Calculated elastic constant C12, elastic constant C44, shear modulus and elastic constant C11 for crystals that contain germanium

Each row is one of 8 crystals that contain germanium. The columns give the elastic constant C12, elastic constant C44, shear modulus and elastic constant C11. These are calculated values (WC, GPAW 26.7.0).

| crystal | structure | C12 (GPa) | C44 (GPa) | shear modulus (GPa) | C11 (GPa) |
|---|---|---|---|---|---|
| TaGe | rock salt | 46.3 | 28 | 64.8 | 402 |
| SrGe2PbO6 | Fm-3m | 120.3 | 144 | 122.5 | 313 |
| BaGe2PbO6 | Fm-3m | 115.0 | 147 | 117.7 | 284 |
| HfNiGe | half-Heusler | 101.8 | 92 | 88.8 | 272 |
| Si3Ge | P-4m2 | 32.2 | 71 | 58.8 | 174 |
| SiGe | zinc blende | 53.7 | 69 | 56.3 | 138 |
| Mg2Ge | antifluorite | 23.1 | 43 | 43.5 | 112 |
| GeSn | zinc blende | 38.3 | 38 | 30.7 | 82 |

Crystals with a higher elastic constant C11 tend to have a higher shear modulus as well. Take TaGe and BaGe2PbO6. The elastic constant C11 of TaGe is higher (402 GPa vs. 284 GPa), but its shear modulus is lower (64.8 GPa vs. 117.7 GPa). This goes against the trend. GeSn has the lowest shear modulus of all entries. SrGe2PbO6 has the highest shear modulus.